The table below lists the effective electron mass, effective hole mass and mean nearest-neighbour distance of 14 crystals that contain nitrogen. All values were calculated with r2SCAN+D3(BJ)-ATM in the unnamed code.

| crystal | electron mass (mₑ) | hole mass (mₑ) | mean nearest-neighbour distance (Å) |
|---|---|---|---|
| GaIn5N6 (P31m) | 0.04 | 0.13 | 2.066 |
| In5BN6 (P31m) | 0.07 | 0.19 | 1.908 |
| AlIn5N6 (P31m) | 0.08 | 0.25 | 2.039 |
| HfAlCN (P3m1) | 0.35 | 0.29 | 2.125 |
| Sc4InN5 (I4/mmm) | 0.28 | 0.39 | 2.230 |
| Sc2AlGaN4 (Cm) | 0.43 | 0.45 | 2.103 |
| ScBN2 (R-3m) | 0.43 | 0.50 | 1.976 |
| MgGeN2 (I-42d) | 0.25 | 0.59 | 1.919 |
| Al3InN4 (P3m1) | 0.30 | 0.76 | 1.906 |
| Sc3Al3Ga2In3BN12 (P3) | 0.25 | 0.80 | 1.902 |
| Sc3Al3In5BN12 (P31m) | 0.21 | 0.86 | 1.924 |
| YAlGaN3 (Cc) | 0.62 | 1.23 | 1.952 |
| LiSiNO (Pca2_1) | 0.50 | 2.10 | 1.708 |
| SeC2S2N2 (Pnma) | 0.79 | 2.32 | 1.462 |

There is a general tendency for the effective hole mass to be larger where the effective electron mass is larger. The trend does not hold for HfAlCN and Sc3Al3In5BN12. Although the effective electron mass of HfAlCN is larger (0.35 mₑ compared with 0.21 mₑ), its effective hole mass of 0.29 mₑ is smaller than the 0.86 mₑ of Sc3Al3In5BN12.